# Crystals that contain niobium: densities of states near the Fermi level

This exercise uses 8 crystals that contain niobium. Their densities of states near the Fermi level come from calculations with SCAN in VASP 6.6.1. Structure relaxation was done earlier, with PBEsol. Unlike the other values, the mean atomic mass follows directly from the formula.

```
crystal           DOS within 0.2 eV of the Fermi level (states/eV per atom)  mean atomic mass (u)
Ti2NbCN2 (I4mm)                                                         0.3                 38.11
ZrNb4C2N3 (R3m)                                                         0.4                 52.89
Nb2MoCN2 (P-6m2)                                                        0.3                 53.63
Nb2VWC4 (Pmm2)                                                          0.6                 58.58
Ta2Nb3N5 (P-6m2)                                                        0.1                 71.07
Nb3Al (Pm-3n)                                                           1.4                 76.43
TaNbC (P2/m)                                                            0.3                 95.29
TaNbSe5 (I4mm)                                                          0.5                 95.53
```

Nb3Al has the highest density of states near the Fermi level in the table, 1.4 states/eV per atom. The lowest density of states near the Fermi level belongs to Ta2Nb3N5, with 0.1 states/eV per atom. Is the mean atomic mass related to the density of states near the Fermi level here? The table shows no clear link. On average, the density of states near the Fermi level is 0.3 states/eV per atom for the crystals that contain nitrogen, of which there are 4. It is 0.7 states/eV per atom for the rest.